The table lists the Fermi velocity, density and volume per atom of 8 crystals that contain silver, calculated with HSE06 in the unnamed code. The mean atomic mass comes from the formula, not from the calculations.

```
crystal,structure,mean Fermi velocity (×10⁵ m/s),density (g/cm³),mean atomic mass (u),volume per atom (Å³)
AgRu,CsCl type,4.33,11.5,104,15.131
Ag3Pd,I4/mmm,13.03,10.6,108,16.919
AgPd3,I4/mmm,4.14,11.4,107,15.574
AlAg2,I4/mmm,13.81,8.1,81,16.612
AgPd,WC type,7.74,11.0,107,16.192
AgPd2Sn,Heusler,11.56,10.9,110,16.718
AgPd,Pmmn,7.17,11.0,107,16.246
AgAu,Pmmn,12.69,14.4,152,17.603
```

In the table, the highest Fermi velocity belongs to AlAg2 (13.81 ×10⁵ m/s) and the lowest Fermi velocity to AgPd3 (4.14 ×10⁵ m/s). On the whole, the volume per atom rises with the Fermi velocity, though not in every case. The tendency does not hold for AlAg2 and AgAu: the Fermi velocity of AlAg2 is higher (13.81 ×10⁵ m/s against 12.69 ×10⁵ m/s), but its volume per atom, 16.612 Å³, is smaller than that of AgAu, 17.603 Å³.